I ran rev-vdW-DF2 calculations in Quantum ESPRESSO 7.5 for 14 crystals that contain selenium, and the table gives the resulting minimum direct gaps. The geometries came from an earlier relaxation with PBEsol. I took the mean atomic mass directly from the formula, as it did not come out of the calculations.

```
crystal       structure  minimum direct gap (eV)  mean atomic mass (u)
Pb5Te2Se2S         Imm2                      0.3                   148
Pb5Te2SeS2          R3m                      1.2                   143
BaTeSe             Fmmm                      1.0                   115
Cd3Te2Se           Imm2                      0.4                   112
Zn3Te2Se           Imm2                      1.0                    88
In4SeS3              Pm                      1.4                    79
ZnSe           wurtzite                      1.3                    72
ZnSe        zinc blende                      1.2                    72
Mg3Te2Se           Imm2                      2.2                    68
Mg3Ag2Se4         P-43m                      0.8                    67
Zn2SeS             P3m1                      1.4                    60
Ga4SeS3              Pm                      1.9                    57
MgSe           wurtzite                      2.6                    52
Al4SeS3              Pm                      1.9                    35
```

The mean atomic mass and the minimum direct gap tended to move in opposite directions: where the mean atomic mass was higher, the minimum direct gap was mostly smaller. This did not hold for In4SeS3 compared with Mg3Ag2Se4. With a higher mean atomic mass of 79 u against 67 u, In4SeS3 still had a larger minimum direct gap, 1.4 eV against 0.8 eV. The minimum direct gap ranged from 0.3 eV for Pb5Te2Se2S up to 2.6 eV for MgSe.